### Crystals of two elements: calculated band gap and shear modulus

The band gap and shear modulus reported here for 7 crystals of two elements are calculated values. I obtained them with rev-vdW-DF2, as implemented in VASP, and list them in the table.

```
crystal  structure  band gap (eV)  shear modulus (GPa)
CuTe     NiAs type            0.0                 18.9
CoI2     CdI2 type            0.0                 13.4
ZrSe2    CdI2 type            0.2                 24.2
RuSe2         Pa-3            0.2                 95.8
SiS2      P4_2/nmc            1.5                 21.1
MgS      rock salt            2.8                 55.6
HC           P-3m1            3.6                 66.7
```

The shear modulus and the band gap broadly go together in this table. A higher shear modulus usually comes with a larger band gap. An exception is RuSe2: its shear modulus of 95.8 GPa is higher than that of MgS (55.6 GPa), but its band gap is smaller, 0.2 eV compared with 2.8 eV.